We calculated the band gaps of 9 crystals of space group R3m. The method was PBE. The calculations ran in GPAW. These calculations start from structures relaxed with PBEsol. The column with the mean atomic mass needs no calculation. The formula determines it.

```
crystal     mean atomic mass (u)  band gap (eV)
YAgTeO                      85.1           0.00
Al2Cd4AuIr                 111.6           0.00
Al2PN                       24.7           0.00
TaSiC2                      58.3           0.00
MgGeN2                      31.2           0.27
HfFe2MoSb2                 104.9           0.40
Al2AsP                      40.0           1.37
ZrHfSn2O6                   60.3           2.69
ZnBeS2                      34.6           2.83
```

For these crystals, knowing the mean atomic mass does not help to guess the band gap.

The band gaps here come from PBE. Such band gaps are usually smaller than measured ones.